# Results for films that contain nickel: density of states near the Fermi level and work function

Calculated values of density of states near the Fermi level and work function are given below for 11 films that contain nickel. All calculations were performed with r2SCAN in VASP. The calculations were performed on structures relaxed in advance with PBEsol.

| crystal | crystal structure | film | DOS within 0.2 eV of the Fermi level (states/eV per atom) | work function (eV) |
|---|---|---|---|---|
| HfNiSiGe(010) | P2_1/m | 3.7 Å | 0.7 | 4.5 |
| NiBi(10-10) | NiAs type | 3.6 Å | 1.2 | 4.6 |
| Ni2Ge(010) | Pnma | 5.7 Å | 0.6 | 4.8 |
| VNi2(010) | Immm | 7.0 Å | 1.2 | 4.5 |
| TiNiSi2(100) | Pmn2_1 | 7.6 Å | 0.4 | 4.3 |
| Ni3S2(0001) | R32 | 9.3 Å | 0.8 | 5.3 |
| TiAlNiRu(110) | P4mm | 8.6 Å | 0.4 | 4.6 |
| NiSi(010) | Pmmn | 9.8 Å | 0.3 | 5.0 |
| NiAs(11-20) | – | 7 Å, Ni at the surface | 0.6 | 5.1 |
| NiPdGe2(100) | Pmn2_1 | 5.3 Å | 0.4 | 4.4 |
| CoNiSi2Ge2(11-20) | R3m | 5.8 Å | 0.6 | 4.9 |

At the top of the range in work function stands Ni3S2(0001) with 5.3 eV. At the bottom stands TiNiSi2(100) with 4.3 eV. Within this set, the work function and the density of states near the Fermi level vary without a clear connection.